## Table of mean nearest-neighbour distance and minimum direct gap: films with (110) faces

Each row gives the calculated mean nearest-neighbour distance and minimum direct gap of one of 11 films with (110) faces (PBEsol, VASP).

| crystal | crystal structure | film | mean nearest-neighbour distance (Å) | minimum direct gap (eV) |
|---|---|---|---|---|
| BaSrTe2(110) | – | 10 Å, Sr at the surface | 3.28 | 1.8 |
| AgI(110) | rock salt | 6.3 Å | 2.92 | 0.5 |
| LiInSn(110) | half-Heusler | 4.7 Å | 2.88 | 0.7 |
| InAs(110) | – | 11 Å, As at the surface | 2.63 | 0.6 |
| AlInP2(110) | I-42d | 6.0 Å | 2.38 | 0.7 |
| Al5P3N2(110) | – | 10 Å, N at the surface | 2.11 | 0.3 |
| ScN(110) | rock salt | 9.5 Å | 2.11 | 0.7 |
| Cs2NiF6(110) | Fm-3m | 6.2 Å | 2.06 | 1.7 |
| Sr2InPO6(110) | Fm-3m | 10.9 Å | 1.93 | 0.2 |
| CaV2O6(110) | C2/m | 13.7 Å | 1.76 | 2.6 |
| BPC2(110) | – | 11 Å, B at the surface | 1.65 | 0.4 |

The mean nearest-neighbour distance does not follow the minimum direct gap in any clear way here.